Listed below are 6 crystals that contain lithium with their effective hole mass and band gap, as calculated with PBEsol in VASP. Mean atomic masses were taken from the composition given by each formula and were not part of the calculated results.

| crystal | hole mass (mₑ) | band gap (eV) | mean atomic mass (u) |
|---|---|---|---|
| LiMnO2 (Fddd) | 2.235 | 0.86 | 23.5 |
| Li12CrMoN8 (P-4m2) | 1.353 | 1.91 | 15.6 |
| Na5LiS6 (Amm2) | 0.914 | 0.59 | 26.2 |
| NaLiTaNbSe6 (R3) | 0.387 | 0.38 | 77.8 |
| LiAgH2 (Pmn2_1) | 0.358 | 1.58 | 29.2 |
| BaLiAs (P6_3/mmc) | 0.194 | 0.80 | 73.1 |

A larger band gap mostly went together with a lower mean atomic mass. Compared with LiMnO2, LiAgH2 had a larger band gap, 1.58 eV against 0.86 eV, but a higher mean atomic mass, 29.2 u against 23.5 u, contrary to the tendency. The largest band gap was calculated for Li12CrMoN8, at 1.91 eV, and the smallest band gap for NaLiTaNbSe6, at 0.38 eV.